The table below lists the elastic constant C12 and elastic constant C33 of 11 crystals of space group P4/mmm that contain phosphorus, as calculated with MACE-MPA-0 in MACE. It should be kept in mind that the mean atomic mass is determined by the formula, not by the calculations.

| crystal | C12 (GPa) | mean atomic mass (u) | C33 (GPa) |
|---|---|---|---|
| CoNiP2 | 142.7 | 44.9 | 178.35 |
| Y2PN | 73.2 | 55.7 | 235.28 |
| Y2PBr3 | 26.8 | 74.7 | 149.73 |
| CsMg4As2P | 13.2 | 51.4 | 33.38 |
| CaMgTi2P4 | 24.6 | 35.5 | 178.10 |
| Mg4PbBi2P2 | 34.4 | 87.1 | 53.40 |
| La2PN | 68.0 | 80.7 | 165.69 |
| Ba2SrBiP | 16.7 | 120.4 | 61.51 |
| YScP2 | 71.3 | 49.0 | 221.02 |
| YPbPTe | 50.8 | 113.7 | 129.85 |
| Sc2PCl3 | 29.1 | 37.9 | 163.91 |

A higher elastic constant C12 is, for the most part, accompanied by a higher elastic constant C33. YPbPTe departs from this trend. Its elastic constant C12 is higher than that of CaMgTi2P4 (50.8 GPa against 24.6 GPa), yet its elastic constant C33 is lower (129.85 GPa against 178.10 GPa). The 3 crystals that contain magnesium have a mean elastic constant C33 of 88.29 GPa, compared with 163.17 GPa for the remainder. The elastic constant C33 is highest for Y2PN, at 235.28 GPa, and lowest for CsMg4As2P, at 33.38 GPa.